The table lists shear modulus and formation energy for 8 crystals that contain gallium, calculated with PBEsol in VASP.

```
crystal	structure	shear modulus (GPa)	formation energy (eV/atom)
AlGaBAs3	P3m1	50	-0.0636
Sc6GaTe2	P-62m	46	-0.7699
GaTlAsP	Pmm2	32	-0.0491
Al3GaIn2Sb6	P3m1	25	-0.0742
AlGaIn2Se4	Pm	22	-0.4970
Cs2LiGaH6	P-3m1	15	-0.2358
NaGa2AgSe4	I-4	12	-0.5993
Ga2InCu	P4/mmm	4	0.1220
```

The highest formation energy in the table belongs to Ga2InCu (0.1220 eV/atom), the lowest to Sc6GaTe2 (−0.7699 eV/atom). Within these crystals, shear modulus says little about formation energy.